Calculated defect formation energy and maximum shift of a host atom of tungsten interstitials in crystals that contain sulfur

We report here the defect formation energy and maximum shift of a host atom of 6 tungsten interstitials in crystals that contain sulfur. Each value comes from a PBE+D3(BJ) calculation run in GPAW 26.7.0.

```
crystal  crystal structure                            defect  defect formation energy (eV)  max. shift of a host atom (Å)
NbWSe3S               P3m1  W interstitial, cell of 25 atoms                         1.752                           0.16
WMo3S8                Pmm2  W interstitial, cell of 25 atoms                         2.941                           0.96
W4Se3S5                 Pm  W interstitial, cell of 25 atoms                         4.005                           1.02
W2TeS3                P3m1  W interstitial, cell of 25 atoms                         4.242                           1.03
ZrWS4                P-6m2  W interstitial, cell of 25 atoms                         0.256                           2.68
WMoS4                P-6m2  W interstitial, cell of 25 atoms                         2.539                           3.02
```

Comparing the maximum shift of a host atom with the defect formation energy across the table reveals no consistent pattern. The largest maximum shift of a host atom in the table belongs to the W interstitial in WMoS4, at 3.02 Å, and the smallest to the W interstitial in NbWSe3S, at 0.16 Å.

Each defect is taken as neutral, and its energy is computed for atoms exchanged with the pure elements.